## Calculated elastic constant C33, elastic constant C12 and density for crystals of space group I-4 that contain oxygen

Here are the elastic constant C33, elastic constant C12 and density for 13 crystals of space group I-4 that contain oxygen. All values were calculated with MACE-MPA-0, using MACE.

```
crystal	C33 (GPa)	C12 (GPa)	density (g/cm³)
SiGeSn2O8	196.8	202.70	6.20
LaTaSi2O8	199.5	195.18	6.37
ZrHfVGeO8	293.3	186.66	6.67
Hf2SiGeO8	312.1	168.17	7.90
HfGe2SnO8	244.4	162.91	7.42
ZrHfTiGeO8	282.0	158.95	6.58
ZrHfNbGeO8	309.6	149.37	7.11
Zr2HfNbO8	322.5	132.92	7.00
MgCu4O5	108.0	119.26	5.05
YV2BiO8	187.4	111.74	5.71
ZnCu2SnO4	129.7	98.78	5.88
Ga2CdO4	76.7	65.34	4.97
AlSbO4	30.7	-7.11	3.02
```

Looking down the columns, the crystals with the higher density usually also have the higher elastic constant C33. This does not hold for HfGe2SnO8 and ZrHfVGeO8. Although HfGe2SnO8 has a higher density, 7.42 g/cm³ against 6.67 g/cm³, its elastic constant C33 of 244.4 GPa is lower than the 293.3 GPa of ZrHfVGeO8. The 6 crystals that contain hafnium have a mean density of 7.11 g/cm³, the others one of 5.31 g/cm³. The density ranges from 3.02 g/cm³ for AlSbO4 to 7.90 g/cm³ for Hf2SiGeO8.